### Computed formation energy, volume per atom and density of crystals that contain lead

This table holds the formation energy, volume per atom and density that I calculated for 9 crystals that contain lead. The calculations were done with PBE in GPAW. The column with the mean atomic mass comes from the formulas, not from the calculations. These calculations do not show whether all of these crystals can be made, and some of them exist only on paper.

| crystal | formation energy (eV/atom) | volume per atom (Å³) | mean atomic mass (u) | density (g/cm³) |
|---|---|---|---|---|
| ZrNbPb2O6 (P4/mmm) | -2.200 | 14.08 | 69.5 | 8.193 |
| LiLaPbP2 (Pmmm) | -0.731 | 22.21 | 83.0 | 6.206 |
| Cu2PbO2 (C2/c) | -0.671 | 15.71 | 73.3 | 7.745 |
| Li2MgPb (P6_3/mmc) | -0.244 | 22.82 | 61.3 | 4.464 |
| Li2AlPb (P4/mmm) | -0.153 | 19.23 | 62.0 | 5.356 |
| Na4PbTeC (R3m) | 0.085 | 33.04 | 62.7 | 3.150 |
| Ta6GaPb (Pm-3) | 0.122 | 18.50 | 170.3 | 15.285 |
| Ge7Pb3C2 (Cm) | 0.549 | 23.67 | 96.2 | 6.746 |
| GePb2C (R3m) | 0.966 | 25.92 | 124.8 | 7.993 |

I find the largest volume per atom for Na4PbTeC (33.04 Å³) and the smallest for ZrNbPb2O6 (14.08 Å³). The formation energy and the volume per atom tend to rise together: a higher formation energy usually comes with a larger volume per atom. Ta6GaPb and Li2MgPb are an exception. Ta6GaPb has the higher formation energy (0.122 eV/atom against -0.244 eV/atom). Yet its volume per atom is smaller, at 18.50 Å³ against 22.82 Å³.